## Crystals that contain aluminium and their calculated formation energy, bulk modulus, mean nearest-neighbour distance and elastic constant C44

The table summarizes the formation energy, bulk modulus, mean nearest-neighbour distance and elastic constant C44 computed for 12 crystals that contain aluminium, using the MACE-MPA-0+D3(BJ) method as implemented in MACE.

| crystal | structure | formation energy (eV/atom) | bulk modulus (GPa) | mean nearest-neighbour distance (Å) | C44 (GPa) |
|---|---|---|---|---|---|
| YSc2Al2N5 | R3m | −1.638 | 210.73 | 2.17 | 135.8 |
| Al5InP6 | P31m | −0.502 | 92.76 | 2.37 | 34.2 |
| LuScAl2O6 | R3 | −3.525 | 158.77 | 1.93 | 102.7 |
| Al2TeSe | P3m1 | −0.453 | 26.67 | 2.54 | 10.7 |
| Al6In2Te2Se3S3 | P3m1 | −0.545 | 28.54 | 2.52 | 10.8 |
| Al4AsN3 | P-43m | −0.869 | 161.62 | 1.99 | 58.3 |
| AlGaIn3Sb5 | R3m | −0.049 | 47.75 | 2.72 | 16.6 |
| Y2AlGa2N5 | R-3m | −0.957 | 197.17 | 2.19 | 89.5 |
| Al4As2PN | I-4 | −0.624 | 108.77 | 2.12 | 56.5 |
| Al3AsP2 | P3m1 | −0.528 | 98.07 | 2.37 | 35.4 |
| AlGa2As3 | P3m1 | −0.356 | 79.24 | 2.45 | 31.4 |
| Al5GaN6 | R32 | −1.264 | 227.29 | 1.89 | 193.7 |

With 193.7 GPa, the elastic constant C44 of Al5GaN6 is the highest in the set. The lowest elastic constant C44, 10.7 GPa, is calculated for Al2TeSe. Crystals with a higher bulk modulus tend to show a higher elastic constant C44 as well. This tendency is not followed by Al4AsN3 and LuScAl2O6. Although the bulk modulus of Al4AsN3 is higher (161.62 GPa against 158.77 GPa), its elastic constant C44 of 58.3 GPa is lower than the 102.7 GPa of LuScAl2O6. The mean elastic constant C44 is 106.8 GPa for the 5 members that contain nitrogen and 34.5 GPa for the remainder of the set.